Here we have calculated the mean nearest-neighbour distance and surface energy for 9 films with (100) faces, using PET-OMat-S as the method and UPET as the program, and collected the results in a table.

```
crystal	crystal structure	film	mean nearest-neighbour distance (Å)	surface energy (J/m²)
In2Au(100)	P4/nmm	5.3 Å	2.9981	0.522
TaW(100)	Cmmm	11.1 Å	2.7281	3.284
WMo(100)	Cmmm	4.7 Å	2.6415	3.545
GaAu(100)	Pnma	6.1 Å	2.6190	0.621
CaPd2As2(100)	I4/mmm	4.3 Å	2.5339	0.627
NiIr2Si6(100)	Immm	3.9 Å	2.3388	1.295
NiRuSi2(100)	Pmn2_1	6.0 Å	2.3012	1.796
NiSi(100)	Pnma	5.2 Å	2.2852	1.959
CrO2(100)	P4_2/mnm	8.9 Å	1.8737	1.207
```

Knowing the mean nearest-neighbour distance of a crystal in this table does not tell us much about its surface energy, since the two show no clear relation here. Reading down the column, we find that the surface energy is highest for WMo(100), at 3.545 J/m², and lowest for In2Au(100), at 0.522 J/m².